The table below lists the ionisation energy and band gap of 9 films that contain tellurium, all calculated with PBE+D3 in SIESTA. The structures themselves were not relaxed in these calculations. That step had been done earlier with PBEsol.

```
crystal           crystal structure   film  ionisation energy (eV)  band gap (eV)
MgCdTeS(11-20)                 P3m1  4.3 Å                     5.9          2.939
Zn5Te4Se(100)                  Imm2  4.2 Å                     5.4          2.863
Zn2TeSe(11-20)                  R3m  6.2 Å                     5.3          1.963
MgZn2Cd2Te5(010)               Imm2  8.9 Å                     5.2          1.955
Cd5Te4S(11-20)                  R3m  6.8 Å                     5.2          1.729
ZnHgTeSe(11-20)                P3m1  8.6 Å                     5.4          1.419
Hg5Te4S(100)                   Imm2  6.8 Å                     5.0          1.189
Hg2TeSe(11-20)                  R3m  9.0 Å                     5.0          0.936
CdTe(10-10)                  P3_121  9.1 Å                     4.9          0.709
```

Crystals with a larger band gap tend to have a higher ionisation energy as well, though not in every case. The trend does not hold for MgZn2Cd2Te5(010) and ZnHgTeSe(11-20). With 1.955 eV against 1.419 eV, MgZn2Cd2Te5(010) is the one whose band gap is larger, but its ionisation energy is lower (5.2 eV against 5.4 eV). No crystal in the table exceeds the ionisation energy of MgCdTeS(11-20), at 5.9 eV, and none falls below that of CdTe(10-10), at 4.9 eV.